## Crystals of space group P6/mmm that contain silicon: density, formation energy and lattice parameter a

Using SevenNet-0 as implemented in SevenNet, the density, formation energy and lattice parameter a were calculated for 6 crystals of space group P6/mmm that contain silicon. The results are shown below.

| crystal | density (g/cm³) | formation energy (eV/atom) | a (Å) |
|---|---|---|---|
| CaSi2 | 2.6 | -0.33 | 4.08 |
| SrTiRu6Si4 | 7.4 | -0.42 | 5.51 |
| NbFe6Si6 | 6.4 | -0.49 | 4.78 |
| SrHfRu6Si4 | 8.4 | -0.51 | 5.52 |
| SrZrRu6Si4 | 7.7 | -0.52 | 5.54 |
| LaRu3Si2 | 8.1 | -0.68 | 5.70 |

Of the crystals in the table, LaRu3Si2 has the largest lattice parameter a, 5.70 Å, and CaSi2 the smallest, 4.08 Å. Here the lattice parameter a and the formation energy tend to move in opposite directions. Check SrTiRu6Si4 and NbFe6Si6 for yourself. SrTiRu6Si4 has the larger lattice parameter a (5.51 Å, against 4.78 Å for NbFe6Si6), yet its formation energy (-0.42 eV/atom) is higher than that of NbFe6Si6 (-0.49 eV/atom). Averaged over the 3 crystals that contain strontium, the lattice parameter a is 5.52 Å, against 4.85 Å for the remaining crystals. The lattice parameter a goes up and down along the group: SrTiRu6Si4 5.51 Å, SrZrRu6Si4 5.54 Å, SrHfRu6Si4 5.52 Å.